The table lists the electron affinity, ionisation energy and minimum direct gap of 12 films that contain arsenic. All values were calculated with AM05 in SIESTA. The atomic positions and cells had already been relaxed with PBE.

\begin{tabular}{lrrrrr}
\hline
crystal & crystal structure & film & electron affinity (eV) & ionisation energy (eV) & minimum direct gap (eV) \\
\hline
GaInAsP(010) & Pmc2\_1 & 14.3 Å & 3.9 & 4.74 & 0.84 \\
Ga5SbAs4(11-20) & R3m & 8.3 Å & 3.7 & 4.75 & 1.15 \\
Ga3SbAs2(11-20) & P3m1 & 6.3 Å & 4.5 & 4.79 & 0.56 \\
Ga3B2SbAs4(11-20) & R3m & 7.7 Å & 3.9 & 4.83 & 1.05 \\
In5AsN4(100) & Imm2 & 7.3 Å & 4.3 & 4.83 & 0.71 \\
Ga3AlAs4(010) & Cm & 10.2 Å & 4.0 & 4.91 & 1.05 \\
AlGa2InAs4(11-20) & R3m & 8.3 Å & 3.7 & 4.94 & 1.29 \\
Ga2InSbAs2(11-20) & P3m1 & 4.3 Å & 3.6 & 5.01 & 1.67 \\
In5AsP4(11-20) & R3m & 8.5 Å & 3.7 & 5.02 & 1.28 \\
AlInAs2(11-20) & R3m & 8.4 Å & 3.8 & 5.08 & 1.35 \\
Al2GaAs2P(010) & Imm2 & 18.0 Å & 4.1 & 5.13 & 1.62 \\
Al3AsP2(11-20) & P3m1 & 9.9 Å & 4.5 & 5.32 & 1.02 \\
\hline
\end{tabular}

Crystals with a larger minimum direct gap mostly have a smaller electron affinity. An exception is Al2GaAs2P(010). Its minimum direct gap of 1.62 eV is larger than the 1.15 eV of Ga5SbAs4(11-20). Its electron affinity of 4.1 eV is larger than the 3.7 eV of Ga5SbAs4(11-20). The minimum direct gap ranges from 0.56 eV for Ga3SbAs2(11-20) to 1.67 eV for Ga2InSbAs2(11-20).